Calculated density, maximum zone-centre phonon frequency without LO shift and minimum optical phonon frequency of crystals of space group P-6m2

The calculations used PET-OMat-S as implemented in UPET 0.3.1. They were carried out for 15 crystals of space group P-6m2. The table gives the resulting density, maximum zone-centre phonon frequency without LO shift and minimum optical phonon frequency.

\begin{tabular}{lrrr}
\hline
crystal & density (g/cm³) & max. phonon at Γ, no LO shift (cm⁻¹) & min. optical phonon at Γ (cm⁻¹) \\
\hline
GdYN2 & 6.428 & 405.4 & 116.95 \\
Co6NiPt & 10.954 & 269.1 & 101.78 \\
AlInFe2Cu2 & 7.553 & 296.5 & -64.92 \\
Ti4AlCdC2 & 5.049 & 644.4 & 67.24 \\
AlAgAu4 & 14.527 & 192.1 & -33.96 \\
TaCo6W & 12.690 & 289.1 & 98.86 \\
TiTa8AlC6 & 12.658 & 688.2 & 30.71 \\
Al6NiCu & 3.881 & 343.0 & -105.28 \\
Y2MgSiS6 & 3.045 & 469.9 & -81.26 \\
ZrRu6Si3Ge3 & 8.379 & 446.5 & -161.83 \\
Al2Ga2Ni7 & 7.384 & 376.8 & -63.62 \\
RhIr3 & 19.531 & 214.3 & 78.96 \\
TiMoC2 & 5.801 & 641.2 & 260.41 \\
Ca2SbBr & 3.061 & 196.0 & 59.86 \\
Ru2SiSn & 8.101 & 364.6 & -158.72 \\
\hline
\end{tabular}

Sorted by minimum optical phonon frequency, the table starts with ZrRu6Si3Ge3 at -161.83 cm⁻¹. It ends with TiMoC2 at 260.41 cm⁻¹. No clear tendency links the density to the minimum optical phonon frequency here. The mean minimum optical phonon frequency is -133.94 cm⁻¹ for the 3 crystals that contain silicon. For the rest it is 45.58 cm⁻¹.

The phonon table lists imaginary frequencies as negative numbers. Each such entry shows that the structure is not stable in this form. Whether all of these crystals can be made is not settled by calculations of this kind. Some are known only on paper.